## Density, formation energy, minimum optical phonon frequency and volume per atom for crystals that contain carbon

I ran PET-OMAD-S calculations in UPET 0.3.1 for 11 crystals that contain carbon, and the table gives the resulting density, formation energy, minimum optical phonon frequency and volume per atom.

| crystal | structure | density (g/cm³) | formation energy (eV/atom) | min. optical phonon at Γ (cm⁻¹) | volume per atom (Å³) |
|---|---|---|---|---|---|
| Ta2C | CdI2 type | 15.2 | -0.6494 | 117.68 | 13.59 |
| HfTaCN | P4/mmm | 14.3 | -1.2764 | 131.48 | 11.18 |
| ReC2 | P6_3/mmc | 12.7 | 1.2619 | -186.06 | 9.19 |
| Ta2NbC3 | Immm | 12.4 | -0.6730 | 90.91 | 10.97 |
| Nb4V2C3 | P-3m1 | 7.4 | -0.4975 | 39.07 | 12.76 |
| TiMoC | P3m1 | 7.0 | -0.5551 | 185.78 | 12.27 |
| ZnGeSeC | R3m | 5.8 | 0.1885 | 72.30 | 16.27 |
| HfSi3C4 | P3m1 | 5.5 | -0.1322 | -53.12 | 11.64 |
| Ti3Ge2SnC2 | P3m1 | 5.2 | 0.2371 | -90.10 | 17.07 |
| ZrSiC2 | Pm | 4.8 | -0.1181 | 64.26 | 12.41 |
| Sc2H2C | I-4m2 | 2.0 | -0.2190 | 187.48 | 16.91 |

At the upper end of the minimum optical phonon frequency values is Sc2H2C with 187.48 cm⁻¹. At the lower end is ReC2 with -186.06 cm⁻¹. There is a general tendency for the minimum optical phonon frequency to be lower in crystals whose formation energy is higher, with some departures. Compare Sc2H2C with Ta2NbC3. The formation energy is -0.2190 eV/atom for Sc2H2C and -0.6730 eV/atom for Ta2NbC3, so it is higher for Sc2H2C, yet the minimum optical phonon frequency of Sc2H2C, 187.48 cm⁻¹, is higher than the 90.91 cm⁻¹ of Ta2NbC3.

The negative frequencies in this table are imaginary frequencies written in the usual way, and they show that the structure is unstable in this particular form. Calculations of this kind do not establish whether all of these crystals can actually be made, and some of them exist only on paper.